This entry records band gaps of 14 crystals of space group P4/mmm. The values were calculated with HSE06@PBE, using GPAW. These calculations used structures relaxed previously with PBEsol. The mean atomic mass was derived from the formula alone.

```
crystal      mean atomic mass (u)  band gap (eV)
RbNaF2                         37           6.85
CsLiBr2                        75           4.25
Sr2SeS                         72           3.24
Ca2SeS                         48           3.23
Mg2SeS                         40           3.14
LiAgCl2                        46           2.82
Sr2NbGaO6                      43           2.80
K2LiInCl6                      41           2.65
InHF2                          38           2.33
Mg3HfSn2O9                     42           2.19
Ag4Cl3F                        70           2.05
Li2PdBr4                       63           1.77
RbAg3IBrCl2                    86           1.67
Ca6P2TeC                       44           0.57
```

The largest band gap was found for RbNaF2, at 6.85 eV. The smallest band gap was that of Ca6P2TeC, at 0.57 eV. In this set, band gap and mean atomic mass appeared unrelated. Sr2SeS and Ca2SeS had nearly the same band gap (3.24 eV and 3.23 eV) but clearly different mean atomic mass: 72 u against 48 u.